For 14 crystals of four elements, the densities of states near the Fermi level were calculated with PBEsol in CP2K 2026.2 and collected in the table below. The geometries used here came from an earlier relaxation with PBE. The mean atomic mass listed for each crystal followed from its formula and was not computed.

| crystal | structure | mean atomic mass (u) | DOS within 0.2 eV of the Fermi level (states/eV per atom) |
|---|---|---|---|
| NaNb2AlO6 | P4/mmm | 33.2 | 0.19 |
| SrCaRu2O6 | P4/mmm | 42.6 | 1.05 |
| ScMn2CuS4 | P4/mmm | 43.3 | 0.47 |
| ZrTiSi3Ge | C2 | 49.3 | 0.36 |
| Ba2TiNbO6 | P4/mmm | 51.1 | 0.21 |
| ZrHfTi2N4 | R-3m | 52.7 | 0.37 |
| YCoCuP2 | I-4m2 | 54.7 | 0.35 |
| Cs2MnTlF6 | Fm-3m | 63.9 | 0.37 |
| Al2NiAgRu | I4mm | 64.3 | 0.51 |
| CaHfPN | R3m | 65.9 | 0.16 |
| Co2PdPtSi4 | Pm | 66.5 | 0.29 |
| NiPd2PtSi4 | Pm | 72.4 | 0.30 |
| Al2NiIrRu | I4mm | 81.2 | 0.97 |
| HfTaAlC | P-3m1 | 99.6 | 0.31 |

SrCaRu2O6 showed the highest density of states near the Fermi level in the table (1.05 states/eV per atom), while the lowest density of states near the Fermi level, 0.16 states/eV per atom, was found for CaHfPN. No clear relation between the density of states near the Fermi level and the mean atomic mass appeared in this table. A mean density of states near the Fermi level of 0.84 states/eV per atom was found for the 3 crystals that contain ruthenium, compared with 0.31 states/eV per atom for the remainder.